**Films that contain selenium: ionisation energy, surface energy and band gap**

For 14 films that contain selenium, the ionisation energy, surface energy and band gap were calculated with PBEsol in VASP 6.6.1 and are given in the table.

| crystal | crystal structure | film | ionisation energy (eV) | surface energy (J/m²) | band gap (eV) |
|---|---|---|---|---|---|
| Mg5Se2S3(010) | Cm | 8.2 Å | 6.31 | 0.564 | 2.963 |
| AlAgSe2(110) | I-42d | 4.2 Å | 6.15 | 0.344 | 2.550 |
| Ba2Bi2Se3O2(010) | C2/m | 4.2 Å | 5.01 | 0.420 | 2.287 |
| MgCdSe2(110) | I-42d | 6.4 Å | 5.88 | 0.447 | 2.061 |
| KNaSe(110) | half-Heusler | 10.3 Å | 3.85 | 0.223 | 1.908 |
| LaSeF(11-20) | P6_3/mmc | 4.2 Å | 5.89 | 0.556 | 1.853 |
| MgCd4Se4S(100) | Imm2 | 6.4 Å | 5.59 | 0.418 | 1.497 |
| Sn2Pb3Se4S(11-20) | R3m | 4.2 Å | 4.67 | 0.250 | 1.282 |
| Pb5Te2Se2S(11-20) | R3m | 8.8 Å | 4.77 | 0.341 | 0.976 |
| Pb2TeSe(11-20) | R-3m | 8.9 Å | 4.76 | 0.343 | 0.902 |
| Ge2SnSe3(11-20) | P3m1 | 8.0 Å | 4.77 | 0.316 | 0.663 |
| Ge2SeS(010) | Cm | 9.6 Å | 4.70 | 0.369 | 0.549 |
| Ge2TeSe(11-20) | R3m | 6.1 Å | 4.81 | 0.439 | 0.472 |
| Ga2SeS(100) | Pmn2_1 | 5.6 Å | 5.44 | 0.661 | 0.337 |

The highest surface energy in the table belongs to Ga2SeS(100) (0.661 J/m²), the lowest to KNaSe(110) (0.223 J/m²). Where the ionisation energy is higher, the surface energy is mostly higher too. AlAgSe2(110) goes against this: its ionisation energy is higher than that of Ge2TeSe(11-20) (6.15 eV against 4.81 eV), yet its surface energy is lower (0.344 J/m² against 0.439 J/m²).